# A computational survey of maximum atomic spin moment and work function in films that contain iron

Using PBEsol within the unnamed code, we calculated the maximum atomic spin moment and work function of 10 films that contain iron. The results are collected in the table.

```
crystal	crystal structure	film	max. spin moment of an atom (μB)	work function (eV)
Cr3Fe4Ni2(10-10)	–	10 Å, Ni at the surface	1.99	5.052
MnFeCo2(001)	–	8 Å, Mn at the surface	3.14	4.853
FeNiB2(010)	Amm2	5.7 Å	1.76	4.819
Fe4GeSn3(10-11)	–	8 Å, Ge at the surface	2.22	4.731
FeNi(10-10)	R-3m	5.7 Å	2.81	4.702
Fe6SiSn(0001)	–	8 Å, Si at the surface	2.45	4.685
Fe3Sn(0001)	P6_3/mmc	6.4 Å	2.30	4.672
FeCo3Ni3Pd2(11-20)	–	8 Å, Fe at the surface	3.08	4.294
V4Al2Fe5Cu(101)	–	11 Å, Cu at the surface	0.98	4.133
Sr3Fe2O5(010)	Immm	7.6 Å	2.83	2.379
```

A comparison of the work function with the maximum atomic spin moment yields no discernible pattern across this set. The work function of MnFeCo2(001) (4.853 eV) is close to that of FeNiB2(010) (4.819 eV), whereas their maximum atomic spin moment values, 3.14 μB and 1.76 μB, are distinctly different. Of all entries, MnFeCo2(001) shows the largest maximum atomic spin moment, 3.14 μB, whereas the maximum atomic spin moment of V4Al2Fe5Cu(101), 0.98 μB, is the smallest.